We calculated the substitution energy and distance to the site's neighbours of 6 point defects in crystals that contain platinum with SevenNet-l3i5, using SevenNet. The results are collected in the table.

```
crystal	crystal structure	defect	substitution energy (eV)	mean distance to neighbours (Å)
PtS	P4_2/mmc	As-doped, −1% biaxial strain in the (001) plane, cell of 32 atoms	0.7	2.3862
NiCu6Pt	P4/mmm	Ga-doped, cell of 32 atoms	-0.4	2.5887
FeCo3Ni3Pt	P-4m2	Al-doped, cell of 32 atoms	-1.6	2.6009
Cu3Pt	Cu3Au type	Zn-doped, cell of 32 atoms	0.4	2.6200
PtIr7	Cmmm	Pd-doped, cell of 32 atoms	0.2	2.7512
PtSn2Se2S4	–	Sb-doped, sheet, cell of 27 atoms	0.2	2.7909
```

As-doped PtS came out with the highest substitution energy, 0.7 eV, while Al-doped FeCo3Ni3Pt had the lowest substitution energy, -1.6 eV. Sorting the crystals by distance to the site's neighbours did not bring the substitution energy into any clear order. Ga-doped NiCu6Pt and Al-doped FeCo3Ni3Pt were close in distance to the site's neighbours, at 2.5887 Å and 2.6009 Å, yet far apart in substitution energy, at -0.4 eV and -1.6 eV. Each defect was neutral, and atoms were exchanged with the pure elements in computing its energy.